# Point defects in crystals that contain indium and their calculated density of states near the Fermi level and substitution energy

Listed here are 9 point defects in crystals that contain indium together with their density of states near the Fermi level and substitution energy, which were computed with PBE using SIESTA 5.4.2.

| crystal | crystal structure | defect | DOS within 0.4 eV of the Fermi level (states/eV per atom) | substitution energy (eV) |
|---|---|---|---|---|
| GaInSbAs | R3m | Sn-doped, cell of 28 atoms | 0.16 | 0.7 |
| LaIn5Ir | P4/mmm | Hg-doped, cell of 28 atoms | 0.36 | -0.6 |
| Ca4InBi | P4mm | Na-doped, cell of 24 atoms | 0.60 | 0.6 |
| InAu | P4/mmm | Hg-doped, cell of 32 atoms | 0.30 | 0.2 |
| GaIn2SbAs2 | P3m1 | Mg-doped, cell of 24 atoms | 0.13 | -0.3 |
| CaIn2 | P6_3/mmc | Sc-doped, cell of 36 atoms | 0.25 | 0.9 |
| In | fcc | Ge-doped, cell of 27 atoms | 0.45 | 0.4 |
| GaInSbN | R3m | Si-doped, cell of 28 atoms | 0.22 | -0.1 |
| InTl | R-3m | Pb-doped, cell of 32 atoms | 0.55 | -0.1 |

The density of states near the Fermi level ranges from 0.13 states/eV per atom for Mg-doped GaIn2SbAs2 up to 0.60 states/eV per atom for Na-doped Ca4InBi. Within this set, knowing the substitution energy of a crystal says little about its density of states near the Fermi level. Averaged over the 3 entries that contain gallium, the density of states near the Fermi level is 0.17 states/eV per atom, compared with 0.42 states/eV per atom for the rest. Only neutral defects are treated, and the energies assume that atoms are exchanged with the pure elements.